Calculations with PBEsol in the unnamed plane-wave code supplied the shear modulus, minimum optical phonon frequency, density and density of states near the Fermi level of the 13 crystals of space group Pmm2 shown in the table.

| crystal | shear modulus (GPa) | min. optical phonon at Γ (cm⁻¹) | density (g/cm³) | DOS within 0.2 eV of the Fermi level (states/eV per atom) |
|---|---|---|---|---|
| CdAg5Sn2 | 25.3 | 49.53 | 9.83 | 0.25 |
| LuZrHf2 | 55.3 | 69.12 | 11.31 | 0.78 |
| TiWSiC | 75.8 | 115.66 | 8.68 | 0.80 |
| AlCuRu2 | 80.1 | 98.38 | 9.26 | 0.93 |
| AlCuRh2 | 90.5 | 111.56 | 9.40 | 0.56 |
| AgPtW2 | 101.9 | 65.02 | 18.08 | 0.53 |
| ZrHfTi2N4 | 155.0 | 151.51 | 8.35 | 0.28 |
| PtRhMo2 | 168.4 | 121.29 | 13.98 | 0.57 |
| Nb3MoN4 | 198.4 | 177.27 | 8.70 | 0.24 |
| HfTa2NbN4 | 214.4 | 141.96 | 13.16 | 0.40 |
| Ta2NbVN4 | 245.0 | 188.42 | 11.51 | 0.09 |
| RuW2MoC4 | 252.8 | 166.40 | 12.63 | 0.38 |
| TaWCN | 273.1 | 172.67 | 15.49 | 0.08 |

In most pairs of crystals, the one whose minimum optical phonon frequency is higher also has the higher shear modulus. TiWSiC has a higher minimum optical phonon frequency than AgPtW2 (115.66 cm⁻¹ against 65.02 cm⁻¹), yet its shear modulus is lower, at 75.8 GPa against 101.9 GPa. Another counterexample is Nb3MoN4, whose minimum optical phonon frequency is higher than that of RuW2MoC4 (177.27 cm⁻¹ against 166.40 cm⁻¹), while its shear modulus, at 198.4 GPa, is lower than the 252.8 GPa of RuW2MoC4. The shear modulus ranges from 25.3 GPa for CdAg5Sn2 to 273.1 GPa for TaWCN.